## Crystals of space group P6_3mc that contain selenium: lattice parameter c and volume per atom

Here are lattice parameter c and volume per atom of 11 crystals of space group P6_3mc that contain selenium. Every number comes from a vdW-DF-cx calculation in SIESTA.

| crystal | c (Å) | volume per atom (Å³) |
|---|---|---|
| GaInSe2 | 16.367 | 27.14 |
| WTeSe | 13.432 | 22.73 |
| NbTeSe | 13.426 | 24.59 |
| MoTeSe | 13.425 | 22.75 |
| ZrTeSe | 13.402 | 27.76 |
| WSeS | 12.683 | 19.15 |
| SnTeSe | 12.136 | 28.54 |
| ZrSeS | 12.069 | 23.84 |
| BiSeCl | 11.989 | 29.42 |
| TiSeS | 11.910 | 20.51 |
| SnSeS | 11.724 | 24.39 |

Knowing the volume per atom of a crystal here tells you little about its lattice parameter c. The 4 crystals that contain sulfur have a mean lattice parameter c of 12.097 Å, the rest a mean of 13.454 Å. The largest lattice parameter c in the table belongs to GaInSe2 (16.367 Å), the smallest to SnSeS (11.724 Å).